For this exercise we took 14 crystals of two elements and calculated their minimum optical phonon frequency, density of states near the Fermi level and bulk modulus with r2SCAN, using VASP. The results are in the table. Unlike the other columns, the mean atomic mass needed no calculation. We worked it out from the formula.

| crystal | mean atomic mass (u) | min. optical phonon at Γ (cm⁻¹) | DOS within 0.2 eV of the Fermi level (states/eV per atom) | bulk modulus (GPa) |
|---|---|---|---|---|
| Mg2Pd (antifluorite) | 51.7 | 193.1 | 0.31 | 62.2 |
| Ni3Ge (Cu3Au type) | 62.2 | 171.8 | 0.58 | 213.9 |
| InAu2 (I4/mmm) | 169.6 | 73.0 | 0.31 | 100.2 |
| VGa (P4/mmm) | 60.3 | 180.9 | 0.69 | 163.1 |
| FePd3 (Cu3Au type) | 93.8 | 131.0 | 0.60 | 189.2 |
| TiSi (NiAs type) | 38.0 | 177.3 | 0.54 | 115.8 |
| Ge3Sn (P-4m2) | 84.1 | 67.8 | 0.03 | 60.4 |
| CoNi (P4/mmm) | 58.8 | 190.5 | 0.69 | 223.0 |
| Si3Pb (Fmm2) | 72.9 | 85.3 | 0.04 | 63.0 |
| TaPt (P4/mmm) | 188.0 | 116.0 | 0.51 | 267.6 |
| Cr2Ga (I4/mmm) | 57.9 | 211.5 | 0.77 | 210.8 |
| NbSe (NiAs type) | 85.9 | 131.0 | 0.73 | 155.8 |
| PtSn2 (fluorite) | 144.2 | 128.6 | 0.31 | 107.1 |
| LaPd3 (Cu3Au type) | 114.5 | 96.0 | 0.23 | 119.6 |

Looking down the bulk modulus column, we found the largest value for TaPt (267.6 GPa) and the smallest for Ge3Sn (60.4 GPa). The bulk modulus and the density of states near the Fermi level tended to move together. Crystals whose bulk modulus was higher mostly had a density of states near the Fermi level that was higher. Not all crystals followed this. Compared with NbSe, TaPt had a higher bulk modulus, 267.6 GPa against 155.8 GPa, and still a lower density of states near the Fermi level, 0.51 states/eV per atom against 0.73 states/eV per atom.